Computed maximum gap near the Fermi level, distance to the site's neighbours and change in volume per atom of point defects in crystals that contain chlorine

We calculate the maximum gap near the Fermi level, distance to the site's neighbours and change in volume per atom of 9 point defects in crystals that contain chlorine with PBE+D3(BJ) in VASP and collect the values in the table below.

```
crystal   crystal structure                                                               defect  max. gap near the Fermi level (eV)  mean distance to neighbours (Å)  change in volume (%)
NbCl4                  C2/m                                           Se-doped, cell of 30 atoms                               0.751                           2.4952                   1.0
SbI3Cl8                 P-1                                                             16.7% Se                               0.612                           2.5025                   0.6
ZrPCl                  P3m1  S-doped, +0.8% biaxial strain in the (0001) plane, cell of 27 atoms                               1.403                           2.5833                  −1.4
MgCl2                  R-3m                     6.25% Se, +2% biaxial strain in the (0001) plane                               3.706                           2.5924                  −0.4
Cd2PCl                 P3m1                                                             16.7% Bi                               0.498                           2.6373                   5.7
As4P3Cl3                 Pc                                           Sb-doped, cell of 40 atoms                               0.591                           2.6619                   0.6
CuBiSCl2               Cmcm                                                               25% Br                               0.555                           2.9123                   5.5
ZrCl4                  P2/c                                            I-doped, cell of 30 atoms                               2.851                           2.9250                   2.7
RbCl                   Cmmm                      25% Ba, −1.2% biaxial strain in the (110) plane                               4.749                           3.3597                  −0.8
```

A larger maximum gap near the Fermi level tends to go with a smaller change in volume per atom. I-doped ZrCl4 breaks the pattern relative to SbI3Cl8 with 16.7% Se. Its maximum gap near the Fermi level is larger (2.851 eV against 0.612 eV), and still its change in volume per atom is larger (2.7 % against 0.6 %). Likewise, MgCl2 with 6.25% Se shows a larger maximum gap near the Fermi level than S-doped ZrPCl (3.706 eV versus 1.403 eV) and still has a change in volume per atom (−0.4 %) that is larger than that of S-doped ZrPCl (−1.4 %). The change in volume per atom ranges from −1.4 % for S-doped ZrPCl to 5.7 % for Cd2PCl with 16.7% Bi.